# Table: density, net spin moment per atom and lattice parameter a of crystals of space group Imma that contain oxygen

The table lists density, net spin moment per atom and lattice parameter a for 7 crystals of space group Imma that contain oxygen, calculated with PBEsol in Quantum ESPRESSO. Unlike the other columns, the mean atomic mass needs no calculation: the formula fixes it.

```
crystal,density (g/cm³),net moment per atom (μB),a (Å),mean atomic mass (u)
MnFeNiO4,5.62,0.14,5.824,33
LiMnRhO4,5.35,0.43,5.715,33
MnCdGeO4,6.05,0.00,6.020,43
InCuSnO4,6.76,0.00,6.015,52
SrRuO3,6.59,0.36,5.487,47
Al2CuO4,4.56,0.14,5.550,26
LiVCuO4,4.37,0.14,5.638,26
```

Of all entries, MnCdGeO4 has the largest lattice parameter a at 6.020 Å, while SrRuO3 has the smallest at 5.487 Å. Where the lattice parameter a is larger, the net spin moment per atom is smaller in most cases. Not every pair follows this. For LiMnRhO4 the lattice parameter a is 5.715 Å, for Al2CuO4 it is 5.550 Å, yet the net spin moment per atom of LiMnRhO4, at 0.43 μB, is larger than the 0.14 μB of Al2CuO4. The mean lattice parameter a is 5.853 Å among the 3 crystals that contain manganese and 5.672 Å among the rest.